Here we look at 7 crystals with the wurtzite structure. Their elastic constant C33, shear modulus, elastic constant C12 and lattice parameter c were calculated with Stillinger-Weber in LAMMPS 22 Jul 2025 and are given in the table.

```
crystal,C33 (GPa),shear modulus (GPa),C12 (GPa),c (Å)
HgTe,65.7,14.4,33.65,7.46
HgSe,82.0,18.8,40.25,7.03
ZnS,111.7,22.2,64.74,6.24
HgS,107.7,24.2,54.02,6.76
ZnSe,103.1,27.1,45.30,6.55
CdSe,101.3,31.3,33.84,6.99
GaN,369.5,105.7,139.97,5.21
```

As a rule of thumb for this table, the shear modulus is lower in crystals whose lattice parameter c is larger. Not every pair fits. CdSe has a lattice parameter c of 6.99 Å and ZnS one of 6.24 Å, so the lattice parameter c of CdSe is larger, but the shear modulus of CdSe is higher: 31.3 GPa, compared with 22.2 GPa for ZnS. The series ZnSe 27.1 GPa, CdSe 31.3 GPa, HgSe 18.8 GPa swaps one element for the next one down its group, and the shear modulus goes up at some steps and down at others. The shear modulus spans from 14.4 GPa for HgTe to 105.7 GPa for GaN.